**Computed Debye temperature and volume per atom for crystals of space group P-43m**

Below are PET-OMAD-S values of Debye temperature and volume per atom for 9 crystals of space group P-43m, all calculated with UPET 0.3.1.

| crystal | elastic Debye temperature (K) | volume per atom (Å³) |
|---|---|---|
| Hg3PbSe4 | 90.09 | 31.1 |
| CdHg3Te4 | 118.74 | 34.5 |
| Mg4Ag4SbAs3 | 137.52 | 20.6 |
| MgCd3Te4 | 155.89 | 34.0 |
| Mg3CdTe4 | 159.66 | 33.5 |
| Mg4AgAu3Sb4 | 190.74 | 22.5 |
| YScGaAu | 225.73 | 20.4 |
| Nb3VFe4Sb4 | 360.01 | 16.7 |
| HfNb3C4 | 385.33 | 14.2 |

In most cases, the larger the volume per atom, the lower the Debye temperature. Compared with Hg3PbSe4, MgCd3Te4 has a larger volume per atom (34.0 Å³ versus 31.1 Å³) and yet a higher Debye temperature (155.89 K versus 90.09 K).